## Effective hole mass, ionisation energy, electron affinity and minimum direct gap for a set of single layers

Here you find 6 single layers. For each of them, the effective hole mass, ionisation energy, electron affinity and minimum direct gap were calculated with PBE in CP2K 2026.2, and the table shows the results. The structures used here come from an earlier relaxation with PBE+D3(BJ), not with the method of the present calculations.

| crystal | hole mass (mₑ) | ionisation energy (eV) | electron affinity (eV) | minimum direct gap (eV) |
|---|---|---|---|---|
| WMoO4 | 0.778 | 6.57 | 5.402 | 1.764 |
| HfSn2Se6 | 0.282 | 5.92 | 5.566 | 0.900 |
| ZrHf3Se4S4 | 0.205 | 5.83 | 5.178 | 0.738 |
| ZrHf3Se7S | 0.183 | 5.73 | 5.196 | 0.532 |
| W2SeS3 | 0.427 | 5.47 | 3.616 | 1.858 |
| WMoTe4 | 0.546 | 4.75 | 3.584 | 1.170 |

With 0.778 mₑ, the effective hole mass of WMoO4 is the largest in this table. The effective hole mass of ZrHf3Se7S, 0.183 mₑ, is the smallest. The effective hole mass and the minimum direct gap tend to move together in this table, although not every pair of crystals follows the pattern. Not every pair fits. Take WMoO4 (effective hole mass 0.778 mₑ, minimum direct gap 1.764 eV) and W2SeS3 (effective hole mass 0.427 mₑ, minimum direct gap 1.858 eV): WMoO4 has the larger effective hole mass, yet its minimum direct gap is smaller.